## Films with (101) faces: minimum direct gap and ionisation energy

All values in the table were calculated with PBE using CP2K. They cover the minimum direct gap and ionisation energy of 8 films with (101) faces.

| crystal | crystal structure | film | minimum direct gap (eV) | ionisation energy (eV) |
|---|---|---|---|---|
| KInTe2(101) | I4/mcm | 11.4 Å | 1.367 | 4.79 |
| TiO2(101) | rutile | 10.0 Å | 2.102 | 6.78 |
| Ba3Zn6As4P2(101) | – | 12 Å, P at the surface | 0.425 | 4.27 |
| CO2(101) | P4_12_12 | 9.9 Å | 4.710 | 9.50 |
| Bi2SeO2(101) | I4/mmm | 11.2 Å | 1.450 | 4.72 |
| BaZn2As2(101) | – | 12 Å, As at the surface | 0.391 | 4.35 |
| Li4WO4(101) | I4/m | 5.9 Å | 1.380 | 3.60 |
| HfO2(101) | P4_2/nmc | 11.9 Å | 4.393 | 6.88 |

Where the ionisation energy is higher, the minimum direct gap is usually larger too. BaZn2As2(101) has a higher ionisation energy than Li4WO4(101), 4.35 eV against 3.60 eV, but a smaller minimum direct gap, 0.391 eV against 1.380 eV. This runs against the trend. A similar ionisation energy does not imply a similar minimum direct gap: TiO2(101) has 6.78 eV and 2.102 eV, HfO2(101) has 6.88 eV and 4.393 eV.